Table of surface energy, work function, density of states near the Fermi level and band gap: films with (010) faces that contain bismuth

The surface energy, work function, density of states near the Fermi level and band gap of 9 films with (010) faces that contain bismuth were computed in GPAW at the PBEsol level and are listed here.

| crystal | crystal structure | film | surface energy (J/m²) | work function (eV) | DOS within 0.2 eV of the Fermi level (states/eV per atom) | band gap (eV) |
|---|---|---|---|---|---|---|
| Zr2GaBi(010) | Amm2 | 7.8 Å | 1.6 | 3.93 | 1.062 | 0.00 |
| InCoAuBi(010) | Pmn2_1 | 7.1 Å | 1.0 | 4.27 | 0.875 | 0.00 |
| PdBi2(010) | C2/m | 8.5 Å | 0.8 | 4.27 | 0.506 | 0.00 |
| Ba2Bi3(010) | Immm | 3.9 Å | 0.6 | 4.19 | 1.306 | 0.00 |
| Mg2Bi(010) | Amm2 | 7.1 Å | 0.5 | 3.94 | 0.477 | 0.00 |
| InAgBi(010) | Imm2 | 4.2 Å | 0.5 | 4.40 | 0.759 | 0.00 |
| Ga3Bi2As(010) | Imm2 | 19.4 Å | 0.4 | 4.21 | 0.043 | 0.00 |
| BiSbTe4(010) | C2/m | 6.9 Å | 0.4 | 4.69 | 0.570 | 0.00 |
| PbBi(010) | P2_1/m | 4.5 Å | 0.3 | 3.87 | 0.413 | 0.00 |

Where the density of states near the Fermi level is higher, the surface energy is usually higher too. Ba2Bi3(010) and InCoAuBi(010) run against this tendency: Ba2Bi3(010) has the higher density of states near the Fermi level (1.306 states/eV per atom against 0.875 states/eV per atom), yet its surface energy is lower, 0.6 J/m² against 1.0 J/m².